Lanthanum-doped crystals: change in volume per atom, density of states near the Fermi level and distance to the site's neighbours

This table summarizes change in volume per atom, density of states near the Fermi level and distance to the site's neighbours of 8 lanthanum-doped crystals, as computed at the r2SCAN level with the unnamed plane-wave code.

| crystal | crystal structure | defect | change in volume (%) | DOS within 0.4 eV of the Fermi level (states/eV per atom) | mean distance to neighbours (Å) |
|---|---|---|---|---|---|
| Ba3Al3Ga2 | P6_3/mmc | La-doped, cell of 32 atoms | −1.782 | 0.4 | 3.5379 |
| Pa | fcc | La-doped, cell of 27 atoms | 0.580 | 1.7 | 3.3059 |
| ThIr2 | cubic Laves | La-doped, cell of 24 atoms | 0.160 | 0.8 | 3.2239 |
| Y5Si3 | P6_3/mcm | La-doped, cell of 32 atoms | 1.188 | 0.6 | 3.1664 |
| BaMoO3 | cubic perovskite | La-doped, cell of 40 atoms | −0.361 | 0.4 | 2.7843 |
| YC2 | I4/mmm | La-doped, cell of 24 atoms | 2.904 | 0.3 | 2.7251 |
| CaCu2O3 | Pmmn | La-doped, cell of 48 atoms | 1.587 | 0.3 | 2.4517 |
| MoN | P6_3mc | La-doped, cell of 32 atoms | 4.568 | 0.4 | 2.4032 |

The data show a tendency for change in volume per atom to be smaller where distance to the site's neighbours is larger. This does not hold for La-doped Pa and La-doped BaMoO3: La-doped Pa has the larger distance to the site's neighbours (3.3059 Å against 2.7843 Å), but its change in volume per atom is larger (0.580 % against −0.361 %). Among all entries, La-doped MoN has the largest change in volume per atom at 4.568 %, while La-doped Ba3Al3Ga2 has the smallest at −1.782 %.